Calculated maximum zone-centre phonon frequency without LO shift, minimum optical phonon frequency and mean nearest-neighbour distance of crystals with the Heusler structure

The table brings together 10 crystals with the Heusler structure and their maximum zone-centre phonon frequency without LO shift, minimum optical phonon frequency and mean nearest-neighbour distance, every figure the result of a calculation with PET-OMat-S, run in UPET 0.3.1.

\begin{tabular}{lrrr}
\hline
crystal & max. phonon at Γ, no LO shift (cm⁻¹) & min. optical phonon at Γ (cm⁻¹) & mean nearest-neighbour distance (Å) \\
\hline
TaNbAl2 & 290.93 & 64.28 & 2.7970 \\
Sc2ZnPd & 215.34 & 65.92 & 2.8865 \\
Li2CdGe & 313.35 & 84.85 & 2.7844 \\
Al2NiAg & 260.46 & 116.17 & 2.6372 \\
MgSc2Tl & 237.89 & 124.85 & 3.0969 \\
AlRu2W & 293.47 & 149.34 & 2.6514 \\
Co2AgSn & 215.63 & 153.60 & 2.6599 \\
MgIr2Si & 367.42 & 156.63 & 2.6109 \\
Co2RuSi & 255.52 & 163.11 & 2.4938 \\
FeCo2Si & 297.13 & 210.85 & 2.4328 \\
\hline
\end{tabular}

Of all the crystals here, MgSc2Tl has the largest mean nearest-neighbour distance, at 3.0969 Å, and FeCo2Si the smallest mean nearest-neighbour distance, at 2.4328 Å. The mean nearest-neighbour distance and the minimum optical phonon frequency pull in opposite directions for most of these crystals, a larger mean nearest-neighbour distance generally coming with a lower minimum optical phonon frequency. One pair that breaks the pattern is MgSc2Tl and TaNbAl2. Although MgSc2Tl has a larger mean nearest-neighbour distance (3.0969 Å, compared with 2.7970 Å for TaNbAl2), its minimum optical phonon frequency is higher (124.85 cm⁻¹, compared with 64.28 cm⁻¹). Another pair that goes against the trend is Co2AgSn and Al2NiAg. Although Co2AgSn has a larger mean nearest-neighbour distance (2.6599 Å, against 2.6372 Å for Al2NiAg), its minimum optical phonon frequency is higher: 153.60 cm⁻¹ as opposed to 116.17 cm⁻¹.